Computed minimum direct gaps for a set of crystals that contain sodium

Using GLLB-SC calculations run in GPAW 26.7.0, the minimum direct gaps were determined for 12 crystals that contain sodium. The results are shown below. The geometries were taken from an earlier relaxation with PBEsol. Unlike the other columns, the mean atomic mass does not come from the calculations. It is fixed by the formula of each crystal.

```
crystal               mean atomic mass (u)  minimum direct gap (eV)
NaH (rock salt)                       12.0                     8.65
NaCO2 (P2_1/c)                        16.7                     5.76
NaC (I4_1/acd)                        17.5                     6.45
Na2PtH6 (Fm-3m)                       27.5                     6.66
NaZnF3 (Pnma)                         29.1                     7.29
Na2CuP (Cmcm)                         35.1                     2.09
Na2Se (antifluorite)                  41.7                     4.82
Na2HgO2 (I4/mmm)                      55.7                     4.13
Na2Te (antifluorite)                  57.9                     4.55
Cs2NaInCl6 (Fm-3m)                    61.6                     5.94
NaSrAs (P-62m)                        61.8                     2.50
Na3SbSe4 (I-43m)                      63.3                     2.05
```

In these crystals, a higher mean atomic mass generally goes along with a smaller minimum direct gap. The trend does not hold for every pair. For Cs2NaInCl6 the mean atomic mass is 61.6 u, higher than the 35.1 u of Na2CuP, but the minimum direct gap of Cs2NaInCl6 is 5.94 eV, which is larger than the 2.09 eV found for Na2CuP.

NaZnF3 and NaCO2 also go against the tendency. Although the mean atomic mass of NaZnF3 is higher (29.1 u compared with 16.7 u for NaCO2), its minimum direct gap of 7.29 eV is larger than the 5.76 eV found for NaCO2. The mean atomic mass is nearly identical for Cs2NaInCl6 and NaSrAs, at 61.6 u and 61.8 u, but their minimum direct gap differs markedly, being 5.94 eV and 2.50 eV respectively. Among all entries, the largest minimum direct gap is found for NaH and the smallest minimum direct gap for Na3SbSe4, with values of 8.65 eV and 2.05 eV respectively.